Point defects in crystals that contain zinc: maximum atomic spin moment and gap between filled and empty levels

What follows is a table of 10 point defects in crystals that contain zinc. The maximum atomic spin moment and gap between filled and empty levels given for each were calculated in VASP with r2SCAN.

```
crystal     crystal structure                                      defect  max. spin moment of an atom (μB)  gap between filled and empty levels (eV)
MnZn4Se5                  R3m                  Al-doped, cell of 30 atoms                               4.3                                      0.28
ZnS                    P6_3mc                  Ti-doped, cell of 36 atoms                               1.5                                      0.61
ZnF2                     Pbcn                                    12.5% Cu                               0.8                                      1.02
MgZn2Cd3O6               P3m1                                    16.7% Cu                               0.7                                      0.00
ZnSnP2                  I-42d                  Nb-doped, cell of 32 atoms                               0.6                                      0.02
MgZnO2                     Pm  Zn vacancy (site 2 of 3), cell of 23 atoms                               0.5                                      0.10
ZnGeN2                 Pna2_1                  Ag-doped, cell of 32 atoms                               0.3                                      0.00
Mg7ZnO8                  Cmmm  Mg vacancy (site 3 of 4), cell of 63 atoms                               0.2                                      0.04
ZnSiO3                    R-3                  In-doped, cell of 40 atoms                               0.1                                      0.00
MgZn2O3                P2_1/m                  Li-doped, cell of 24 atoms                               0.1                                      0.00
```

If we separate the 5 crystals that contain oxygen from the rest, the mean gap between filled and empty levels is 0.03 eV in the first group and 0.39 eV in the second. On the whole, the maximum atomic spin moment is larger where the gap between filled and empty levels is larger. This is a tendency, not a strict law.

The tendency does not hold for the Mg vacancy in Mg7ZnO8 and MgZn2Cd3O6 with 16.7% Cu. Here the crystal with the larger gap between filled and empty levels, the Mg vacancy in Mg7ZnO8 (0.04 eV against 0.00 eV), has the smaller maximum atomic spin moment: 0.2 μB against 0.7 μB. The comparison of ZnF2 with 12.5% Cu with Al-doped MnZn4Se5 likewise runs against the trend. The gap between filled and empty levels of ZnF2 with 12.5% Cu is larger (1.02 eV versus 0.28 eV), but its maximum atomic spin moment of 0.8 μB is smaller than the 4.3 μB of Al-doped MnZn4Se5.